The table lists densities of states near the Fermi level for 6 crystals that contain barium, calculated with RPBE in Quantum ESPRESSO 7.5. Structures were relaxed beforehand with PBE. The mean atomic mass is not a calculated result. It follows from the formula.

| crystal | structure | DOS within 0.2 eV of the Fermi level (states/eV per atom) | mean atomic mass (u) |
|---|---|---|---|
| Ba2Bi | I4/mmm | 0.6 | 161.21 |
| BaGaNi2Si | I4mm | 0.5 | 70.50 |
| Ba2NbBiO6 | P4/mmm | 0.1 | 67.25 |
| Ba2NbRuO6 | P4/mmm | 0.3 | 56.46 |
| Ba2NbAsO6 | P4/mmm | 0.1 | 53.85 |
| Ba2NbPO6 | P4/mmm | 0.1 | 49.45 |

As a rule, though not without exceptions, a crystal with a higher density of states near the Fermi level also has a higher mean atomic mass. Not every pair follows this. For Ba2NbRuO6 the density of states near the Fermi level is 0.3 states/eV per atom, for Ba2NbBiO6 it is 0.1 states/eV per atom, yet the mean atomic mass of Ba2NbRuO6, at 56.46 u, is lower than the 67.25 u of Ba2NbBiO6. Whether every crystal here can actually be made is not settled by calculations of this kind. Some are known only on paper.